Calculations with PBEsol in VASP were carried out for 10 point defects in crystals that contain oxygen, and the resulting change in volume per atom and maximum atomic spin moment are collected in the table.

```
crystal,crystal structure,defect,change in volume (%),max. spin moment of an atom (μB)
Y3TiO6,P-62m,16.7% P,10.7,0.00
VBO3,R-3c,"Ti-doped, cell of 40 atoms",0.7,1.98
Sr2Co2O5,P4/mmm,10% N,0.2,2.01
SrLi2Nb2O7,Cmcm,"N-doped, cell of 24 atoms",0.8,0.42
YScTa2O8,P2,"W-doped, cell of 24 atoms",-1.1,0.66
YVO4,I4_1/amd,"Ge-doped, cell of 36 atoms",0.4,0.14
LaYO3,P3m1,"Pb-doped, cell of 30 atoms",1.0,0.21
ZnO,wurtzite,"Ag-doped, cell of 36 atoms",1.4,0.25
HfZn2GeO6,R3,"V-doped, cell of 40 atoms",0.3,0.95
LiInO2,R-3m,"N-doped, cell of 28 atoms",0.6,0.46
```

Change in volume per atom and maximum atomic spin moment run roughly against each other: the crystals with a larger change in volume per atom mostly have a smaller maximum atomic spin moment. Exceptions exist, such as N-doped SrLi2Nb2O7 compared with Ge-doped YVO4. The change in volume per atom of N-doped SrLi2Nb2O7 (0.8 %) is larger than that of Ge-doped YVO4 (0.4 %), but its maximum atomic spin moment (0.42 μB) is larger than 0.14 μB. The smallest change in volume per atom is obtained for W-doped YScTa2O8 (-1.1 %) and the largest change in volume per atom for Y3TiO6 with 16.7% P (10.7 %).